Gap between filled and empty levels, maximum atomic spin moment and defect formation energy of point defects in crystals that contain nitrogen

For 6 point defects in crystals that contain nitrogen, the table gives the gap between filled and empty levels, maximum atomic spin moment and defect formation energy. The calculations used PBE as implemented in Quantum ESPRESSO 7.5.

```
crystal   crystal structure                                                                 defect  gap between filled and empty levels (eV)  max. spin moment of an atom (μB)  defect formation energy (eV)
AlN             zinc blende                                           Al vacancy, cell of 31 atoms                                      0.66                             0.451                           8.9
BN                 wurtzite  B vacancy, +1.5% biaxial strain in the (0001) plane, cell of 47 atoms                                      0.60                             0.362                           7.6
GaAlN2                 P3m1                             Ga vacancy (site 3 of 3), cell of 47 atoms                                      0.19                             0.495                           6.8
AlIn2N3                P3m1                             In vacancy (site 2 of 4), cell of 35 atoms                                      0.00                             0.528                           6.1
GaIn3N4                P3m1                                           Ga vacancy, cell of 31 atoms                                      0.04                             0.570                           5.9
Al2GaBN4               Aem2                                           Ga vacancy, cell of 31 atoms                                      0.29                             0.402                           5.9
```

In general, a larger gap between filled and empty levels goes with a smaller maximum atomic spin moment, with some exceptions. For the Al vacancy in AlN and the B vacancy in BN the order is not as expected. The Al vacancy in AlN has a larger gap between filled and empty levels (0.66 eV against 0.60 eV) and a larger maximum atomic spin moment (0.451 μB against 0.362 μB). The 3 crystals that contain gallium have a mean gap between filled and empty levels of 0.17 eV. The others have a mean of 0.42 eV. The Al vacancy in AlN has the largest gap between filled and empty levels, at 0.66 eV, and the In vacancy in AlIn2N3 the smallest, at 0.00 eV.

All defects are neutral, and their energies refer to exchange of atoms with the pure elements.